The table that follows gives calculated values of effective hole mass, minimum direct gap and volume per atom for 9 crystals of space group P-3m1. All calculations were run in GPAW with r2SCAN.

```
crystal    hole mass (mₑ)  minimum direct gap (eV)  volume per atom (Å³)
LaLuSc2O6            2.04                    3.546                14.096
KAgBr2               1.16                    2.948                29.276
CsAu3Te2             0.98                    2.618                35.772
KAgI2                0.89                    2.974                35.510
Na2PdC2              0.77                    1.071                17.906
CsAu3Se2             0.59                    2.517                31.558
CsAu3S2              0.59                    2.551                30.127
CaMg2As2             0.29                    2.326                23.358
MgPb2Se3             0.21                    0.946                26.433
```

Broadly speaking, minimum direct gap and effective hole mass move together: the crystals whose minimum direct gap is larger mostly show a larger effective hole mass. A comparison of CsAu3Se2 with Na2PdC2 runs the other way. With 2.517 eV against 1.071 eV, the minimum direct gap of CsAu3Se2 is larger, while its effective hole mass, 0.59 mₑ against 0.77 mₑ, is smaller. No crystal in the table exceeds LaLuSc2O6 in effective hole mass (2.04 mₑ), and none falls below MgPb2Se3 (0.21 mₑ).